### Films with (11-20) faces: surface energy and ionisation energy

Below are 17 films with (11-20) faces. We calculated their surface energy and ionisation energy with PBE, using Quantum ESPRESSO 7.5.

```
crystal            crystal structure    film  surface energy (J/m²)  ionisation energy (eV)
AlInBi2(11-20)                  R-3m   4.3 Å                    0.3                    4.31
GeTe(11-20)                      R3m   8.4 Å                    0.2                    4.76
Ga3Sb2As(11-20)                 P3m1   6.4 Å                    0.5                    4.73
Ti2PBr(11-20)                  P-6m2   5.0 Å                    0.8                    4.20
MgZn4SeS4(11-20)                 R3m   3.9 Å                    0.3                    6.27
Ga5BiSb4(11-20)                  R3m   6.6 Å                    0.4                    4.49
ZnCdTe2(11-20)                  P3m1   4.5 Å                    0.1                    5.61
KBiS2(11-20)                    R-3m   6.2 Å                    0.5                    4.27
CsGeCl3(11-20)                   R3m  11.6 Å                    0.1                    5.81
Al4Sb2AsP(11-20)                 R3m  10.5 Å                    0.5                    4.99
AlGa2SbAs2(11-20)               P3m1  10.4 Å                    0.5                    4.86
Al2SbAs(11-20)                  P3m1   8.4 Å                    0.5                    5.14
Y2ClF(11-20)                     R3m   7.4 Å                    0.6                    2.91
CaCN2(11-20)                    R-3m   7.4 Å                    0.6                    4.67
ZnHgSe2(11-20)                  P3m1   6.3 Å                    0.1                    5.73
MgCdSe2(11-20)                  P3m1   4.3 Å                    0.3                    6.17
CaBe2CS(11-20)                  P3m1   3.4 Å                    0.5                    2.86
```

- MgZn4SeS4(11-20) has the highest ionisation energy in the table, with 6.27 eV. CaBe2CS(11-20) has the lowest ionisation energy, with 2.86 eV.
- As a rule, a higher surface energy comes with a lower ionisation energy. There may be exceptions.
- Take Al4Sb2AsP(11-20) and AlInBi2(11-20). The surface energy of Al4Sb2AsP(11-20) is higher (0.5 J/m² vs. 0.3 J/m²), but its ionisation energy is higher (4.99 eV vs. 4.31 eV). This goes against the trend.